## Crystals of space group Cc: band gap, lattice parameter a, formation energy and density

The following table contains band gap, lattice parameter a, formation energy and density for 6 crystals of space group Cc. The values were calculated with SIESTA at the AM05 level.

```
crystal,band gap (eV),a (Å),formation energy (eV/atom),density (g/cm³)
Sr2Hf2Pb2Bi,0.00,10.3643,-0.2774,9.277
Sr2Hf2Pb2As,0.00,9.9381,-0.4498,8.694
Hg4SiS6,0.57,12.4407,-0.3988,6.562
Cd4SiS6,1.55,12.3715,-0.6376,4.401
GaInTeS2,1.63,10.5519,-0.5237,4.281
Zn4SiS6,1.71,11.6508,-0.6610,3.726
```

The formation energy is mostly higher where the density is higher. This tendency is not followed by Sr2Hf2Pb2As and Hg4SiS6. Although Sr2Hf2Pb2As has the higher density (8.694 g/cm³ against 6.562 g/cm³), its formation energy is lower (-0.4498 eV/atom against -0.3988 eV/atom).